In the table, 12 crystals of space group Fd-3m are given with their longitudinal speed of sound, Poisson's ratio, Debye temperature and elastic constant C44, which were obtained from PET-OMat-S calculations in UPET.

| crystal | longitudinal speed of sound (km/s) | Poisson's ratio | elastic Debye temperature (K) | C44 (GPa) |
|---|---|---|---|---|
| RbOs2S6 | 4.449 | 0.280 | 279.20 | 30 |
| CsOs2S6 | 4.532 | 0.283 | 281.63 | 34 |
| Hf3N4 | 5.462 | 0.333 | 385.73 | 106 |
| CsAlO2 | 5.661 | 0.275 | 404.69 | 74 |
| Co | 5.674 | 0.305 | 444.42 | 91 |
| Ni | 5.771 | 0.313 | 446.23 | 94 |
| Mn2Re2O7 | 5.982 | 0.302 | 461.47 | 79 |
| Sn3N4 | 6.247 | 0.245 | 501.81 | 124 |
| Zr3N4 | 7.258 | 0.320 | 520.33 | 100 |
| RbRu2O6 | 6.644 | 0.236 | 527.84 | 80 |
| Ge3N4 | 8.152 | 0.197 | 757.80 | 209 |
| Al2Si2O7 | 9.678 | 0.347 | 767.16 | 37 |

Among the listed crystals, the longitudinal speed of sound is highest for Al2Si2O7, at 9.678 km/s, and lowest for RbOs2S6, at 4.449 km/s. When the crystals are compared by Debye temperature, those with the higher values are mostly found to have a higher longitudinal speed of sound too. This does not hold for every pair. RbRu2O6 has a higher Debye temperature than Zr3N4 (527.84 K against 520.33 K), but a lower longitudinal speed of sound (6.644 km/s against 7.258 km/s).